This page collects the calculated change in volume per atom, density of states near the Fermi level and distance to the site's neighbours of 10 point defects in crystals that contain ruthenium, obtained with PBEsol in Quantum ESPRESSO 7.5.

| crystal | crystal structure | defect | change in volume (%) | DOS within 0.4 eV of the Fermi level (states/eV per atom) | mean distance to neighbours (Å) |
|---|---|---|---|---|---|
| NiRu | R-3m | 25% Pt, −0.8% biaxial strain in the (0001) plane | 3.560 | 1.3 | 2.584 |
| GaRu | P4/mmm | 6.25% In, −1.5% biaxial strain in the (001) plane | 1.008 | 0.8 | 2.655 |
| RuO2 | rutile | 6.25% F | 0.932 | 0.6 | 2.079 |
| Ru2SiGe | P4/mmm | 12.5% As | 0.883 | 0.2 | 2.563 |
| RuWO5 | Amm2 | 5% F | 0.832 | 0.2 | 2.140 |
| Sr2TiRuO6 | P4/mmm | 8.33% N | 0.263 | 0.1 | 1.767 |
| Ta2NbRu3 | P4/mmm | Sn-doped, cell of 24 atoms | −0.224 | 0.9 | 2.932 |
| Ru | hcp | 4.17% Cu, +1.6% biaxial strain in the (0001) plane | −0.242 | 0.9 | 2.685 |
| YRu3B2 | P6/mmm | 8.33% C | −0.337 | 0.6 | 2.114 |
| PtRu3 | Pmm2 | 25% Zn | −0.651 | 1.0 | 2.680 |

In most cases, a crystal with a larger distance to the site's neighbours also has a higher density of states near the Fermi level. One exception is Sn-doped Ta2NbRu3 compared with NiRu with 25% Pt: a larger distance to the site's neighbours (2.932 Å against 2.584 Å), but a lower density of states near the Fermi level (0.9 states/eV per atom against 1.3 states/eV per atom). At 2.932 Å, the distance to the site's neighbours of Sn-doped Ta2NbRu3 is the largest in the table. At 1.767 Å, that of Sr2TiRuO6 with 8.33% N is the smallest.